## Point defects in crystals that contain zirconium and their calculated maximum atomic spin moment and maximum gap near the Fermi level

Calculated values of maximum atomic spin moment and maximum gap near the Fermi level are given below for 9 point defects in crystals that contain zirconium. All were obtained with PBE using Quantum ESPRESSO.

```
crystal,crystal structure,defect,max. spin moment of an atom (μB),max. gap near the Fermi level (eV)
ZrHf2TiO8,Pmm2,"F-doped, cell of 24 atoms",0.49,3.5
Zr3HfO8,Pmm2,"Zr vacancy (site 1 of 2), cell of 23 atoms",0.64,3.4
Zr2SiGeO8,I-4,"Zr vacancy (site 1 of 2), cell of 23 atoms",0.47,3.4
ZrHfO4,P-4m2,"Bi-doped, cell of 24 atoms",0.13,3.3
BaZrO3,I4/mcm,"Ba vacancy, cell of 29 atoms",0.13,3.2
ZrO2,P2_1/c,6.25% N,0.53,2.7
Ba2ZrTiO6,Fm-3m,16.7% N,0.59,1.2
SrZrNb2O8,C2,6.25% As,0.15,1.1
ZrSi5N8,I-4,"V-doped, cell of 28 atoms",0.67,1.1
```

Averaged over the 3 crystals that contain hafnium, the maximum gap near the Fermi level is 3.4 eV. For the other crystals the average is 2.1 eV. Within this set of crystals, the maximum gap near the Fermi level shows no evident dependence on the maximum atomic spin moment.